The following values of distance to the site's neighbours and change in volume per atom for 14 cadmium-doped crystals are calculated, not measured. The calculations used PBE as implemented in the unnamed plane-wave code.

\begin{tabular}{lrrrr}
\hline
crystal & crystal structure & defect & mean distance to neighbours (Å) & change in volume (\%) \\
\hline
Zn2InAgSe4 & Cm & Cd-doped, cell of 32 atoms & 2.65 & -0.51 \\
Ga3InSb4 & Cm & Cd-doped, cell of 32 atoms & 2.79 & -0.46 \\
Hf6NiSb2 & P-62m & Cd-doped, cell of 27 atoms & 3.01 & 0.04 \\
Mg5Al3 & Amm2 & Cd-doped, cell of 64 atoms & 3.09 & 0.44 \\
GaSb & zinc blende & Cd-doped, cell of 54 atoms & 2.78 & 0.56 \\
Ag8SnSe6 & Pmn2\_1 & Cd-doped, cell of 30 atoms & 2.70 & 0.71 \\
TiTaAl2 & P2/m & Cd-doped, cell of 36 atoms & 2.95 & 0.75 \\
AlGaAsN & P3m1 & Cd-doped, cell of 36 atoms & 2.44 & 0.88 \\
ScInSi2O7 & C2 & Cd-doped, cell of 44 atoms & 2.35 & 0.94 \\
AlInAs2 & Ima2 & Cd-doped, cell of 32 atoms & 2.65 & 1.25 \\
AlIn3As4 & P-43m & Cd-doped, cell of 32 atoms & 2.66 & 1.38 \\
YSc3Al2N6 & C2 & Cd-doped, cell of 36 atoms & 2.38 & 1.64 \\
TaZnB4 & Pmmm & Cd-doped, cell of 24 atoms & 2.51 & 2.49 \\
LiSiNO & Pca2\_1 & Cd-doped, cell of 32 atoms & 2.32 & 5.09 \\
\hline
\end{tabular}

Where the distance to the site's neighbours is larger, the change in volume per atom is usually smaller, although the relation is not strict. The tendency does not hold for Cd-doped TiTaAl2 and Cd-doped Zn2InAgSe4. Although Cd-doped TiTaAl2 has a larger distance to the site's neighbours (2.95 Å, against 2.65 Å for Cd-doped Zn2InAgSe4), its change in volume per atom of 0.75 % is larger than the -0.51 % of Cd-doped Zn2InAgSe4. Cd-doped ScInSi2O7 and Cd-doped LiSiNO have almost the same distance to the site's neighbours (2.35 Å and 2.32 Å) but clearly different values of change in volume per atom (0.94 % and 5.09 %).